Results for point defects in crystals that contain titanium: distance to the site's neighbours and change in volume per atom

We calculated the distance to the site's neighbours and change in volume per atom of 12 point defects in crystals that contain titanium with GFN1-xTB, using tblite, and collect the results here.

```
crystal  crystal structure                                           defect  mean distance to neighbours (Å)  change in volume (%)
Ti8CN7                Cmmm                                          14.3% P                            2.301                  9.27
Ti4CN3                Pmmm                                         16.7% Cl                            2.389                  9.24
Ti6CN5                C2/m                       Se-doped, cell of 24 atoms                            2.390                  7.30
ZrTi4N5               I4/m                        P-doped, cell of 30 atoms                            2.353                  4.84
Ti6C5N                C2/m                       As-doped, cell of 36 atoms                            2.375                  2.64
Ti2C                 Fd-3m                                          6.25% S                            2.341                  1.72
Ti2CN                 R-3m                        F-doped, cell of 28 atoms                            2.234                  1.61
TiN                 I4/mmm  25% C, −0.75% biaxial strain in the (001) plane                            2.087                  1.56
Ti3CN2               P-3m1                                          12.5% B                            2.149                  1.52
Ti8N5                P-4m2                        F-doped, cell of 26 atoms                            2.155                  1.22
Ti2O             CdI2 type                        F-doped, cell of 27 atoms                            2.213                  0.97
Ti8CN3                Cmmm                        O-doped, cell of 24 atoms                            2.106                  0.33
```

As a rule, the change in volume per atom is larger where the distance to the site's neighbours is larger, with some exceptions. One exception is As-doped Ti6C5N, with a distance to the site's neighbours of 2.375 Å and a change in volume per atom of 2.64 %, compared with Ti8CN7 with 14.3% P, with a distance to the site's neighbours of 2.301 Å and a change in volume per atom of 9.27 %. Its distance to the site's neighbours is larger, but its change in volume per atom is smaller. Of all the crystals listed, Ti8CN7 with 14.3% P has the largest change in volume per atom (9.27 %) and O-doped Ti8CN3 the smallest (0.33 %).